Values of work function and density of states near the Fermi level for 8 films that contain titanium are given below. They were calculated with CP2K at the rev-vdW-DF2 level. The crystal structures were relaxed beforehand with PBEsol.

| crystal | crystal structure | film | work function (eV) | DOS within 0.2 eV of the Fermi level (states/eV per atom) |
|---|---|---|---|---|
| HfTiRuN3(010) | Imm2 | 6.2 Å | 3.6 | 0.156 |
| Ti3AlN4(11-20) | P3m1 | 4.8 Å | 3.6 | 0.348 |
| Ti2BC(100) | P2_1/m | 4.4 Å | 3.5 | 0.537 |
| Hf2TiN3(001) | Immm | 4.7 Å | 3.8 | 0.730 |
| HfTiN(010) | Cmmm | 14.9 Å | 3.7 | 0.755 |
| Ti2SeS(100) | Imm2 | 4.9 Å | 4.1 | 0.862 |
| Ti4ZnAs4Se(001) | I4/mmm | 7.6 Å | 4.1 | 0.922 |
| ZrTi3(0001) | P6_3/mmc | 9.4 Å | 4.5 | 1.591 |

In most cases, the crystal with the larger work function also has the higher density of states near the Fermi level. HfTiRuN3(010) and Ti2BC(100) go against this tendency. HfTiRuN3(010) has the larger work function of the two (3.6 eV against 3.5 eV). Yet its density of states near the Fermi level is lower: 0.156 states/eV per atom against 0.537 states/eV per atom. The largest work function is found for ZrTi3(0001), with 4.5 eV. The smallest is found for Ti2BC(100), with 3.5 eV.